The table below lists the distance to the site's neighbours and maximum gap near the Fermi level of 10 point defects in crystals that contain oxygen, as I calculated them with r2SCAN in the unnamed plane-wave code.

| crystal | crystal structure | defect | mean distance to neighbours (Å) | max. gap near the Fermi level (eV) |
|---|---|---|---|---|
| V2O5 | Pmmn | As-doped, cell of 28 atoms | 1.7209 | 1.4 |
| BaBiO3 | C2/m | 12.5% As | 1.8967 | 0.4 |
| Ta2O5 | Cmmm | 8.33% Mo | 1.9727 | 1.5 |
| SnO2 | P4_2/mnm | Ir-doped, cell of 24 atoms | 2.0155 | 0.4 |
| WO3 | P6/mmm | 11.1% Hf | 2.0366 | 0.8 |
| TiO2 | I4_1/amd | 5% H | 2.0456 | 2.7 |
| Zr3HfO8 | Pmm2 | Sc-doped, cell of 24 atoms | 2.0911 | 4.7 |
| BaZn2O3 | Immm | 5.56% In | 2.1366 | 1.9 |
| ZnAl2O4 | spinel | P-doped, cell of 28 atoms | 2.2621 | 2.2 |
| HfO2 | Pca2_1 | 25% Y | 2.2971 | 4.6 |

No crystal here has a distance to the site's neighbours above that of HfO2 with 25% Y (2.2971 Å) or below that of As-doped V2O5 (1.7209 Å). The maximum gap near the Fermi level tends to grow with the distance to the site's neighbours, with some exceptions. One deviation concerns Ir-doped SnO2 and As-doped V2O5: with 2.0155 Å against 1.7209 Å, Ir-doped SnO2 has the larger distance to the site's neighbours, yet its maximum gap near the Fermi level, 0.4 eV, is smaller than the 1.4 eV of As-doped V2O5.